**Calculated distance to the site's neighbours and density of states near the Fermi level for point defects in crystals that contain germanium**

r2SCAN calculations in the unnamed plane-wave code gave the distance to the site's neighbours and density of states near the Fermi level listed here for 16 point defects in crystals that contain germanium.

| crystal | crystal structure | defect | mean distance to neighbours (Å) | DOS within 0.4 eV of the Fermi level (states/eV per atom) |
|---|---|---|---|---|
| Ta2SiGe | Imm2 | Sb-doped, cell of 32 atoms | 2.9495 | 0.392 |
| SiGe6Sn | R3m | C-doped, cell of 32 atoms | 2.1272 | 0.066 |
| HfTi3Si3Ge | Pm | Mo-doped, cell of 32 atoms | 2.6647 | 0.391 |
| CoPtSiGe | Pm | 25% Ga | 2.6077 | 0.283 |
| Si3Ge2C | Cm | 8.33% As | 2.3899 | 0.101 |
| Co3PdSi3Ge | R3 | Zn-doped, cell of 32 atoms | 2.6306 | 0.309 |
| Si4Ge3C | Cm | N-doped, cell of 32 atoms | 2.1456 | 0.115 |
| Sc5Ge3 | P6_3/mcm | Sn-doped, cell of 32 atoms | 3.0555 | 0.584 |
| V3Ge | Pm-3n | Si-doped, cell of 32 atoms | 2.6092 | 1.187 |
| GePb2C | R3m | 25% N | 2.4175 | 0.290 |
| Si5Ge5Pb2 | P3m1 | Ga-doped, cell of 36 atoms | 2.3486 | 0.078 |
| Si2GeC | P3m1 | P-doped, cell of 48 atoms | 2.3312 | 0.150 |
| TiSiGe | F222 | Zn-doped, cell of 36 atoms | 2.7437 | 0.394 |
| La3ScGe3 | P-6m2 | Mg-doped, cell of 28 atoms | 2.6530 | 0.421 |
| Si2Ge2SnC | Cm | Al-doped, cell of 36 atoms | 2.3240 | 0.107 |
| NiPdSiGe | P2_1 | Pt-doped, cell of 32 atoms | 2.6248 | 0.316 |

Density of states near the Fermi level and distance to the site's neighbours mostly rise together: a higher density of states near the Fermi level usually means a larger distance to the site's neighbours. Si-doped V3Ge and Sb-doped Ta2SiGe are an exception. With 1.187 states/eV per atom against 0.392 states/eV per atom, Si-doped V3Ge has the higher density of states near the Fermi level, yet its distance to the site's neighbours of 2.6092 Å is smaller than the 2.9495 Å of Sb-doped Ta2SiGe. Crystals that contain silicon (12 in the table) average 0.225 states/eV per atom in density of states near the Fermi level, the rest 0.621 states/eV per atom. The density of states near the Fermi level ranges from 0.066 states/eV per atom for C-doped SiGe6Sn to 1.187 states/eV per atom for Si-doped V3Ge.